## Table of band gaps for crystals that contain oxygen

Using GPAW 26.7.0 and PBEsol, the band gaps were calculated for 10 crystals that contain oxygen, as listed in the table below. Before these calculations, all structures had been relaxed with PBE. The mean atomic mass needs no calculation, since the formula alone fixes it.

\begin{tabular}{lrrr}
\hline
crystal & structure & band gap (eV) & mean atomic mass (u) \\
\hline
SnPbSeO2 & P4/mmm & 0.0 & 87.4 \\
BaSrHf2O6 & Fm-3m & 3.4 & 67.8 \\
ZrTi2Pb3O9 & P4mm & 1.8 & 63.5 \\
W3O8 & Cmmm & 0.0 & 61.8 \\
La2ScTaO7 & Cmmm & 2.7 & 56.0 \\
Y4NbBi2SbO14 & C2/m & 2.0 & 55.1 \\
CuO & P4\_2/mmc & 0.0 & 39.8 \\
Ca2ZrSnO6 & P4/mmm & 2.5 & 38.6 \\
BaNb2V2O11 & R-3m & 2.1 & 37.6 \\
AuB3O6 & C2 & 0.0 & 32.5 \\
\hline
\end{tabular}

In this table, the band gap and the mean atomic mass show no clear relation. Whether all of these crystals can be made is not something these calculations show. A few of them exist only on paper.